Crystals of four elements: calculated formation energies

Below, 15 crystals of four elements are listed together with their formation energies, which were obtained from PBE+D3(BJ) calculations in GPAW. The values of mean atomic mass were obtained from the formula, not from the calculations. These calculations do not establish that all of the crystals can be made. Some of them exist only on paper.

| crystal | formation energy (eV/atom) | mean atomic mass (u) |
|---|---|---|
| AlGa9In2Se12 (P31m) | -0.553 | 76.32 |
| Bi2Sb2Te3S3 (C2/m) | -0.262 | 114.05 |
| Hf2TiTa2Se10 (P3m1) | -1.052 | 103.76 |
| Ti2VSe4S2 (P3m1) | -1.066 | 58.52 |
| HfTiSeS3 (P3m1) | -1.470 | 66.92 |
| Pt4Te4Se3S (P3m1) | -0.376 | 129.97 |
| NbVSn2Se8 (P2/m) | -0.498 | 84.42 |
| ScGaTeSe2 (R3m) | -0.880 | 80.04 |
| ScNbBr2N2 (Pmm2) | -1.491 | 54.28 |
| TiMo3Te4Se4 (P3m1) | -0.539 | 96.83 |
| Ga2Au2TeSe3 (P3m1) | -0.072 | 112.24 |
| Nb2PtSn2S10 (Cm) | -0.707 | 62.59 |
| GeSn3Se6S2 (P-3m1) | -0.352 | 80.56 |
| Zr2TeSe2S (Cm) | -1.311 | 83.34 |
| Bi2Sb2Te5Se (C2/m) | -0.195 | 137.85 |

Of all entries, Ga2Au2TeSe3 has the highest formation energy, at -0.072 eV/atom, while ScNbBr2N2 has the lowest, at -1.491 eV/atom. Crystals with a higher formation energy tend to have a higher mean atomic mass as well.

This tendency is not followed by Nb2PtSn2S10 and Zr2TeSe2S. Although Nb2PtSn2S10 has the higher formation energy (-0.707 eV/atom, compared with -1.311 eV/atom for Zr2TeSe2S), its mean atomic mass of 62.59 u is lower than the 83.34 u of Zr2TeSe2S. GeSn3Se6S2 and Hf2TiTa2Se10 also depart from the tendency. Although a higher formation energy is obtained for GeSn3Se6S2 (-0.352 eV/atom, compared with -1.052 eV/atom for Hf2TiTa2Se10), its mean atomic mass of 80.56 u is lower than the 103.76 u found for Hf2TiTa2Se10.